What you see in the table are the surface energy and minimum direct gap of 12 films with (11-20) faces that contain phosphorus, calculated with PBE using GPAW 26.7.0.

```
crystal	crystal structure	film	surface energy (J/m²)	minimum direct gap (eV)
Al2PN(11-20)	P3m1	7.0 Å	0.360	1.526
In3As2P(11-20)	P3m1	8.6 Å	0.474	0.929
K4ZnP2(11-20)	R-3m	14.1 Å	0.302	0.464
InP(11-20)	wurtzite	14.7 Å	0.531	1.036
In2AsP(11-20)	R3m	6.4 Å	0.547	0.909
Ga3As2P(11-20)	P3m1	7.9 Å	0.588	1.362
Al3AsP2(11-20)	P3m1	9.9 Å	0.814	1.091
GaInP2(11-20)	P3m1	8.1 Å	0.554	1.732
In3AsP2(11-20)	P3m1	4.3 Å	0.423	1.731
AlGaSbP(11-20)	R3m	4.2 Å	0.435	1.858
In2SbP(11-20)	P3m1	6.7 Å	0.357	1.100
Al2GaP3(11-20)	P3m1	7.7 Å	0.835	1.577
```

If you look for a relation between the surface energy and the minimum direct gap here, you won't find a clear one. For In2AsP(11-20) and GaInP2(11-20) the surface energy is almost equal, 0.547 J/m² versus 0.554 J/m². The minimum direct gap is not: 0.909 eV versus 1.732 eV. The surface energy is highest for Al2GaP3(11-20) (0.835 J/m²) and lowest for K4ZnP2(11-20) (0.302 J/m²).